The table lists the density and shear modulus of 20 crystals of space group Pm-3m, calculated with PBEsol in the unnamed code.

```
crystal   density (g/cm³)  shear modulus (GPa)
Ta3VC4             12.677                  219
HfV3C4              8.152                  204
HfV3N4              8.607                  180
TaW3C4             15.565                  171
ZrHf3N4            12.321                  165
Co4N                8.389                  113
Mg3ZnO4             4.442                  110
Zr4As3N             6.971                   72
Sr3PbO4             6.555                   54
Ca3VS4              3.042                   46
Cd4SO3              7.511                   46
Ti3AlGe             4.084                   43
Ti3SnC              6.165                   43
Sc3AgN              5.073                   42
La4Se3S             6.437                   38
La3MgO              5.911                   34
NaLi3H4             1.034                   33
GaCu3N              7.587                   33
Al3InSe4            5.039                   19
NaLi3I4             4.130                   13
```

No crystal in the table exceeds the shear modulus of Ta3VC4 (219 GPa), and none falls below that of NaLi3I4 (13 GPa). The density and the shear modulus tend to increase together across the table.

An exception is GaCu3N: its density is higher than that of Mg3ZnO4 (7.587 g/cm³ against 4.442 g/cm³), yet its shear modulus is lower (33 GPa against 110 GPa). A further exception is La3MgO. Its density of 5.911 g/cm³ is higher than that of Ca3VS4 (3.042 g/cm³), yet its shear modulus of 34 GPa is lower than the 46 GPa of Ca3VS4. The mean shear modulus is 183 GPa for the 3 crystals that contain hafnium and 66 GPa for all others.